Values of transverse speed of sound, density and minimum optical phonon frequency are given for 15 crystals of three elements. They were obtained from PBE calculations run in the unnamed code.

```
crystal,transverse speed of sound (km/s),density (g/cm³),min. optical phonon at Γ (cm⁻¹)
TiAlC2 (P4/mmm),5.185,4.080,215.71
CoCO3 (R-3c),3.489,4.138,161.45
NbAlCo2 (P4/mmm),3.454,7.662,161.13
NbGeO4 (Cmmm),4.494,5.836,137.15
TiTaN2 (I4_1/amd),3.950,10.446,106.11
Mg2TeSe (P-6m2),2.291,4.443,101.14
ZnWO3 (C2/m),2.404,8.458,91.55
RuBiO3 (R3c),2.321,9.629,73.48
ZrHfO4 (C2/m),2.615,6.391,67.63
Y3In2N5 (R-3m),3.491,6.705,65.46
ZnNiSe2 (R-3m),2.129,6.732,62.97
InPt5Pb (P4/mmm),1.725,16.548,59.29
GaInAs2 (R3m),2.373,5.208,48.89
GaInSb2 (P-4m2),2.063,5.353,43.74
Mg4TeSe3 (R3m),2.123,3.340,34.45
```

- A higher minimum optical phonon frequency mostly goes with a higher transverse speed of sound in these crystals.
- Counter to this, Mg2TeSe combines a higher minimum optical phonon frequency than Y3In2N5 (101.14 cm⁻¹ against 65.46 cm⁻¹) with a lower transverse speed of sound (2.291 km/s against 3.491 km/s).
- No crystal in the table exceeds TiAlC2 in transverse speed of sound (5.185 km/s), and none falls below InPt5Pb (1.725 km/s).

PBE usually gives volumes slightly larger than measured, and so densities slightly too low.